Band gaps in crystals that contain bromine, calculated values

The table holds 9 crystals that contain bromine. It lists their band gaps. GPAW was used to compute these with LDA. The structures used here come from a relaxation with PBE. The mean atomic mass does not come from the calculations. The formula fixes it.

\begin{tabular}{lrrr}
\hline
crystal & structure & mean atomic mass (u) & band gap (eV) \\
\hline
BaBr2 & P-62m & 99.05 & 3.61 \\
CsGeI2Br & Pmmm & 107.85 & 1.54 \\
Al2PBr & R-3m & 41.21 & 0.00 \\
NbAsBr & Cm & 82.58 & 0.00 \\
CsPbBr3 & Pnma & 115.96 & 2.67 \\
V2PBr & Amm2 & 53.19 & 0.00 \\
Cs4NbBiBr12 & R-3m & 99.58 & 0.47 \\
Ag2IBr & P4/nmm & 105.64 & 0.49 \\
Cs2InAuBr6 & Pmn2\_1 & 105.70 & 0.45 \\
\hline
\end{tabular}

The band gap mostly grows with the mean atomic mass. A few crystals may break this pattern. An exception: Cs2InAuBr6 has a mean atomic mass of 105.70 u, above the 99.05 u of BaBr2. Its band gap, 0.45 eV, is smaller than the 3.61 eV of BaBr2. A similar mean atomic mass does not mean a similar band gap. BaBr2 and Cs4NbBiBr12 show this. Their mean atomic masses are 99.05 u and 99.58 u, their band gaps 3.61 eV and 0.47 eV. Whether each of these crystals can be made remains open. Such calculations do not answer it. Some exist only on paper.